### Computed transverse speed of sound, bulk modulus and formation energy in crystals of space group Pmmm

This table gives calculated values of the transverse speed of sound, bulk modulus and formation energy for 20 crystals of space group Pmmm. The calculations used SevenNet-0 as implemented in SevenNet 0.13.0. The mean atomic mass requires no calculation beyond the formula, so it is not a computed result.

| crystal | transverse speed of sound (km/s) | bulk modulus (GPa) | mean atomic mass (u) | formation energy (eV/atom) |
|---|---|---|---|---|
| NiPtRhRu | 2.3 | 253.4 | 114 | 0.036 |
| FeCoNiRe | 2.4 | 250.4 | 90 | −0.012 |
| HfSi2GeO8 | 4.5 | 243.5 | 36 | −2.467 |
| CoNi2Pt | 2.3 | 242.8 | 93 | −0.018 |
| TiTaCo2Rh2Ru2 | 2.2 | 235.6 | 94 | −0.349 |
| TaRuO4 | 2.7 | 232.5 | 58 | −1.917 |
| Ni2PdPt | 2.2 | 216.9 | 105 | −0.044 |
| HfTa2NbO8 | 2.6 | 199.4 | 63 | −2.799 |
| MnNiPtRu | 2.2 | 197.7 | 102 | −0.110 |
| MnCoNi5Pt | 2.3 | 191.7 | 75 | −0.031 |
| Fe2Ni5Pt | 2.2 | 182.7 | 75 | −0.041 |
| KNaTaNbO6 | 4.3 | 180.7 | 43 | −2.565 |
| Fe2Ni5Cu | 2.4 | 166.2 | 59 | 0.016 |
| MnInNiRh | 1.9 | 143.4 | 83 | −0.220 |
| TiTaAl2 | 1.9 | 143.2 | 71 | −0.372 |
| NiAuPd4Sn2 | 1.6 | 139.8 | 115 | −0.366 |
| MnFe2CoNi4 | 2.5 | 135.4 | 58 | 0.007 |
| CoCuAuSn | 1.2 | 119.9 | 110 | 0.097 |
| InNiCuAg | 1.7 | 117.1 | 86 | 0.018 |
| Pb4Te3Se | 1.6 | 38.8 | 161 | −0.466 |

Crystals with a higher transverse speed of sound tend to have a lower mean atomic mass. NiPtRhRu and InNiCuAg go against this tendency. The transverse speed of sound of NiPtRhRu is higher (2.3 km/s against 1.7 km/s), while its mean atomic mass is higher: 114 u against 86 u. Taking the 4 crystals that contain oxygen as a group, their mean transverse speed of sound is 3.5 km/s. The remaining crystals average 2.1 km/s. Among these crystals, the transverse speed of sound is highest for HfSi2GeO8 and lowest for CoCuAuSn, at 4.5 km/s and 1.2 km/s respectively.